Crystals of three elements: effective electron mass, mean nearest-neighbour distance and density

Calculations with r2SCAN in the unnamed code gave the effective electron mass, mean nearest-neighbour distance and density shown here. The table contains 13 crystals of three elements.

| crystal | structure | electron mass (mₑ) | mean nearest-neighbour distance (Å) | density (g/cm³) |
|---|---|---|---|---|
| HfGeO4 | P-3m1 | 0.5 | 1.80 | 3.48 |
| LiYTe2 | R3m | 2.2 | 2.86 | 3.90 |
| GeSnO4 | Pc | 0.5 | 1.81 | 4.19 |
| Y4S3O3 | P2/m | 0.5 | 2.41 | 4.44 |
| Si7PbC8 | P3m1 | 0.4 | 1.90 | 4.63 |
| Zr3GeO8 | C222 | 2.0 | 1.98 | 4.93 |
| Al2In3As5 | Imm2 | 0.1 | 2.51 | 4.93 |
| MgHgS2 | I-42d | 0.2 | 2.48 | 4.95 |
| CdSiAs2 | I-42d | 0.1 | 2.44 | 5.03 |
| SrNiO3 | P6_3mc | 1.6 | 2.02 | 5.39 |
| Zr2HfN4 | I-42d | 0.6 | 2.06 | 6.31 |
| YGa2N3 | Cmcm | 0.4 | 2.01 | 6.50 |
| SiSn3O8 | P2 | 0.2 | 1.90 | 6.61 |

The effective electron mass and the mean nearest-neighbour distance show no clear relation in this table. LiYTe2 has the largest mean nearest-neighbour distance, with 2.86 Å. HfGeO4 has the smallest, with 1.80 Å.